# Crystals of space group P-62m that contain palladium: computed mean nearest-neighbour distance, lattice parameter c and formation energy

We calculated the mean nearest-neighbour distance, lattice parameter c and formation energy of 6 crystals of space group P-62m that contain palladium. The method was AM05, and the program was VASP 6.6.1. The results are in the table.

```
crystal      mean nearest-neighbour distance (Å)  c (Å)  formation energy (eV/atom)
Ti3Pd3Si2Ge                               2.5024  3.741                      −0.844
Pd2Si                                     2.4562  3.425                      −0.785
Pd2Ge                                     2.5240  3.372                      −0.598
MnPdGe                                    2.5453  3.009                      −0.310
Al2Pd                                     2.5998  2.978                      −0.597
NiPdGe                                    2.4790  2.923                      −0.401
```

Of all the crystals, Ti3Pd3Si2Ge reached the largest lattice parameter c: 3.741 Å. NiPdGe had the smallest lattice parameter c: 2.923 Å. A larger lattice parameter c generally went with a lower formation energy. This was a tendency, not a strict rule. Compare MnPdGe with Al2Pd. The lattice parameter c of MnPdGe was 3.009 Å, that of Al2Pd was 2.978 Å. The formation energy came to −0.310 eV/atom and −0.597 eV/atom. So the formation energy of MnPdGe was higher, against the tendency. By lattice parameter c, MnPdGe and Al2Pd were almost twins, with 3.009 Å and 2.978 Å. By formation energy they were not, with −0.310 eV/atom and −0.597 eV/atom.